Below are effective hole mass and band gap of 11 crystals that contain silicon. None of the values is measured. They were computed in GPAW with WC. Before these calculations, each structure was relaxed with r2SCAN. The mean atomic mass column needs no calculation. The formula alone fixes it.

```
crystal               hole mass (mₑ)  band gap (eV)  mean atomic mass (u)
Si5SnC6 (R3)                     0.6            2.3                    28
SiGeSn2O8 (C2/m)                 1.4            1.5                    39
Si2N2O (Cmc2_1)                  2.3            5.1                    20
Si2GeSnO8 (Immm)                 1.3            2.5                    31
SiGe2SnO8 (P-1)                  1.3            1.6                    35
TiSiSn2O8 (P3m1)                 3.1            3.0                    37
TiSi2SnO8 (P3m1)                 1.7            3.5                    29
Si9Pb (I-4)                      0.2            0.4                    46
Si13Ge (Cm)                      0.2            0.5                    31
MgSiAsP (I2_12_12_1)             0.3            1.1                    40
Si3N4 (P6_3/m)                   1.0            4.2                    20
```

- The effective hole mass and the band gap tend to rise together. Crystals with a larger effective hole mass mostly have a larger band gap.
- SiGeSn2O8 and Si3N4 form an exception. SiGeSn2O8 has a larger effective hole mass (1.4 mₑ against 1.0 mₑ). Its band gap is smaller all the same (1.5 eV against 4.2 eV).
- Mean effective hole mass: 1.9 mₑ for the 6 crystals that contain oxygen, 0.5 mₑ for all others.